# Volume per atom and minimum optical phonon frequency of crystals of two elements

Below are 7 crystals of two elements. For each one the table gives the volume per atom and minimum optical phonon frequency, as calculated with PET-MAD-S 1.6 in UPET.

| crystal | volume per atom (Å³) | min. optical phonon at Γ (cm⁻¹) |
|---|---|---|
| MgN2 (I4/mmm) | 9.9 | 165 |
| NiMo (Pmma) | 12.9 | 87 |
| Nb3Mo5 (C2/m) | 16.5 | 118 |
| MgAg (Cmcm) | 18.8 | 53 |
| Si9Sn (I-4m2) | 21.4 | 78 |
| PtSb2 (Pa-3) | 23.1 | 69 |
| Th2Ga (I4/mcm) | 27.3 | 63 |

The highest minimum optical phonon frequency in the table belongs to MgN2 (165 cm⁻¹). The lowest minimum optical phonon frequency belongs to MgAg (53 cm⁻¹). In most cases, the crystals with a higher minimum optical phonon frequency show a smaller volume per atom. Counterexample: PtSb2, minimum optical phonon frequency 69 cm⁻¹, volume per atom 23.1 Å³, against MgAg, minimum optical phonon frequency 53 cm⁻¹, volume per atom 18.8 Å³. The minimum optical phonon frequency is higher for PtSb2, the volume per atom larger.